This table covers 13 films that contain iron. It gives their work function, net spin moment per atom and density of states near the Fermi level, calculated with LDA. The program was GPAW. The geometries come from an earlier relaxation with PBE.

| crystal | crystal structure | film | work function (eV) | net moment per atom (μB) | DOS within 0.2 eV of the Fermi level (states/eV per atom) |
|---|---|---|---|---|---|
| FeGe(10-10) | P6/mmm | 7.2 Å | 4.676 | 0.75 | 1.04 |
| FeW3(111) | – | 7 Å, Fe at the surface | 4.671 | 0.52 | 1.09 |
| Fe3CoB2(110) | Fmm2 | 5.4 Å | 4.381 | 1.16 | 0.92 |
| FeCo(11-20) | R-3m | 6.3 Å | 3.866 | 2.16 | 1.29 |
| FeCoN(100) | Pmn2_1 | 4.2 Å | 4.332 | 0.84 | 1.25 |
| FeCo2Si(110) | Heusler | 6.0 Å | 4.760 | 1.17 | 0.91 |
| FeCu3(110) | P4/mmm | 5.4 Å | 4.503 | 0.70 | 0.76 |
| KFeSe2(001) | C2/c | 7.8 Å | 4.546 | 0.62 | 0.82 |
| FeCoPd(0001) | – | 12 Å, Pd at the surface | 5.257 | 1.52 | 0.92 |
| FeCoPt(0001) | – | 12 Å, Pt at the surface | 5.482 | 1.52 | 0.86 |
| Fe3Si2Pb(10-10) | – | 7 Å, Pb at the surface | 4.516 | 0.56 | 1.16 |
| Ta5Fe4Ni6(110) | – | 11 Å, Fe at the surface | 5.211 | 0.43 | 0.94 |
| FeSe(10-10) | wurtzite | 13.5 Å | 5.221 | 1.17 | 1.22 |

The net spin moment per atom does not predict the work function here. No clear tendency is visible. The mean net spin moment per atom is 1.40 μB for the 6 crystals that contain cobalt, and 0.68 μB for the rest. The largest net spin moment per atom belongs to FeCo(11-20), at 2.16 μB. The smallest net spin moment per atom belongs to Ta5Fe4Ni6(110), at 0.43 μB.